## Band gap and surface energy of films that contain barium

This section reports calculated band gap and surface energy for 11 films that contain barium. All values come from r2SCAN calculations carried out in VASP.

| crystal | crystal structure | film | band gap (eV) | surface energy (J/m²) |
|---|---|---|---|---|
| BaMo3Te3(0001) | P6_3/m | 9.1 Å | 0.000 | 0.7 |
| BaSn3(0001) | P6_3/mmc | 8.1 Å | 0.000 | 0.5 |
| BaN2(010) | C2/c | 4.4 Å | 0.000 | 0.7 |
| BaSn5(11-20) | P6/mmm | 8.0 Å | 0.000 | 0.5 |
| BaPt(11-20) | NiAs type | 10.0 Å | 0.000 | 0.7 |
| BaMo3Se3(0001) | P6_3/m | 11.2 Å | 0.000 | 0.9 |
| BaPtSi3(100) | I4mm | 4.4 Å | 0.000 | 0.8 |
| BaHfAs2(11-20) | R-3m | 10.0 Å | 0.000 | 0.8 |
| BaAgBi(11-20) | P6_3/mmc | 9.8 Å | 0.589 | 0.6 |
| BaWO4(110) | I4_1/amd | 5.7 Å | 5.122 | 0.4 |
| BaCl2(111) | fluorite | 4.3 Å | 5.893 | 0.2 |

In terms of surface energy, BaMo3Se3(0001) (0.9 J/m²) and BaCl2(111) (0.2 J/m²) mark the two ends of the range. The surface energy and the band gap broadly move in opposite directions: entries whose surface energy is higher mostly have a band gap that is smaller. An exception is BaAgBi(11-20) compared with BaSn3(0001): although the surface energy of BaAgBi(11-20) is higher (0.6 J/m² against 0.5 J/m²), its band gap is larger (0.589 eV against 0.000 eV).